## Degree of spin polarisation near the Fermi level, formation energy and net spin moment per atom across crystals that contain cobalt

The table lists the degree of spin polarisation near the Fermi level, formation energy and net spin moment per atom of 8 crystals that contain cobalt, calculated with LDA in CP2K 2026.2. Unlike the other columns, the mean atomic mass follows directly from the formula.

| crystal | structure | degree of spin polarisation (%) | formation energy (eV/atom) | net moment per atom (μB) | mean atomic mass (u) |
|---|---|---|---|---|---|
| Fe2Co3Ni3 | P-4m2 | 54.77 | -0.027 | 1.499 | 58 |
| Co3Pb2 | R-3m | 62.83 | 0.330 | 0.785 | 118 |
| Fe3CoB2 | Fmm2 | 6.65 | -0.357 | 1.005 | 41 |
| Fe5Co2Ni3 | P2/m | 52.21 | 0.005 | 1.774 | 57 |
| AlCo | R-3m | 29.14 | -0.253 | 0.314 | 43 |
| MnCoSi | P6_3/mmc | 21.02 | -0.423 | 0.854 | 47 |
| Al2Co | P-3m1 | 3.78 | -0.225 | 0.132 | 38 |
| ZnCo3NiCu3 | P-6m2 | 53.26 | 0.074 | 0.629 | 61 |

- Co3Pb2 has the highest degree of spin polarisation near the Fermi level in the table, 62.83 %, and Al2Co the lowest, 3.78 %.
- A higher degree of spin polarisation near the Fermi level tends to go with a higher mean atomic mass.
- Fe2Co3Ni3 and ZnCo3NiCu3 go against this tendency: Fe2Co3Ni3 has the higher degree of spin polarisation near the Fermi level (54.77 % against 53.26 %), yet its mean atomic mass is lower (58 u against 61 u).
- The 3 crystals that contain nickel have a mean degree of spin polarisation near the Fermi level of 53.41 %, the others one of 24.68 %.